### Computed maximum zone-centre phonon frequency without LO shift and Poisson's ratio for crystals that contain cobalt

Here we collect maximum zone-centre phonon frequency without LO shift and Poisson's ratio of 18 crystals that contain cobalt, each value calculated with SevenNet-0 using SevenNet 0.13.0.

| crystal | max. phonon at Γ, no LO shift (cm⁻¹) | Poisson's ratio |
|---|---|---|
| CoNi2Pt2Si4 (P3m1) | 414.1 | 0.44 |
| Co3W3Si2Ge (P-62m) | 376.4 | 0.41 |
| TiVCo2 (Pmm2) | 222.1 | 0.40 |
| Co5Ir3 (Fmm2) | 228.0 | 0.40 |
| Ti2Co2SiGe (Pmn2_1) | 378.8 | 0.39 |
| HfCoNiSi2 (I-4m2) | 489.8 | 0.38 |
| CoNiSiGe (Pmc2_1) | 341.4 | 0.38 |
| Al6Co2NiRu3 (P-3m1) | 312.2 | 0.38 |
| Co2NiAg (P4mm) | 266.0 | 0.37 |
| CoNi2Pt (Pmmm) | 260.9 | 0.37 |
| Fe2Co3Ni3 (P4mm) | 250.6 | 0.37 |
| MnFeCo2Pt4 (Pmm2) | 194.4 | 0.36 |
| AlGaCoRu (P4mm) | 297.2 | 0.36 |
| FeCo3Ni4 (P2/m) | 286.7 | 0.35 |
| Co3IrSi4 (R3) | 400.1 | 0.35 |
| Zr3Co3Si2Ge (P-62m) | 321.7 | 0.34 |
| Fe3CoNi2 (C2/m) | 267.0 | 0.34 |
| FeCo2Ni (P4mm) | 284.9 | 0.33 |

The maximum zone-centre phonon frequency without LO shift is highest for HfCoNiSi2 (489.8 cm⁻¹) and lowest for MnFeCo2Pt4 (194.4 cm⁻¹). We find no clear link between the maximum zone-centre phonon frequency without LO shift and the Poisson's ratio for these crystals.